## Crystals of space group R3 that contain platinum: lattice parameter a, density of states near the Fermi level and formation energy

Below are lattice parameter a, density of states near the Fermi level and formation energy of 14 crystals of space group R3 that contain platinum, calculated with PBEsol using VASP 6.6.1. Mean atomic mass comes straight from the formula, not from the calculations.

| crystal | a (Å) | DOS within 0.2 eV of the Fermi level (states/eV per atom) | mean atomic mass (u) | formation energy (eV/atom) |
|---|---|---|---|---|
| Nb3AlPtW3 | 7.16 | 1.190 | 131.5 | -0.1666 |
| Nb3AlPtMo3 | 7.13 | 1.179 | 98.6 | -0.2644 |
| Fe3PdPt3 | 7.08 | 0.893 | 122.7 | -0.1017 |
| Ni3PtGe4 | 6.91 | 0.397 | 82.7 | -0.2298 |
| Al4Pt3Ir | 6.88 | 0.453 | 110.7 | -0.9717 |
| Al4CuPt3 | 6.84 | 0.237 | 94.6 | -0.8655 |
| Pd3PtSi4 | 6.84 | 0.365 | 78.3 | -0.4634 |
| Pt3RuSi3Ge | 6.83 | 0.389 | 105.4 | -0.4757 |
| FePt3Si4 | 6.81 | 0.441 | 94.2 | -0.4914 |
| Al4CoPt3 | 6.81 | 0.587 | 94.0 | -0.8803 |
| Al4NiPt3 | 6.81 | 0.190 | 94.0 | -0.9544 |
| Al4Ni3Pt | 6.58 | 0.255 | 59.9 | -0.7514 |
| Ni3PtSi4 | 6.49 | 0.381 | 60.4 | -0.4582 |
| Co3PtSi4 | 6.35 | 0.426 | 60.5 | -0.6230 |

Crystals with a larger lattice parameter a mostly have a higher mean atomic mass too. An exception: Ni3PtGe4 has a larger lattice parameter a than Pt3RuSi3Ge (6.91 Å, 6.83 Å), and still its mean atomic mass is lower (82.7 u, 105.4 u). Another exception is Pd3PtSi4 against FePt3Si4. The lattice parameter a of Pd3PtSi4 is larger, 6.84 Å against 6.81 Å, but its mean atomic mass of 78.3 u is lower than the 94.2 u of FePt3Si4. Split the table: the 5 crystals that contain silicon average 6.66 Å in lattice parameter a, the others 6.91 Å.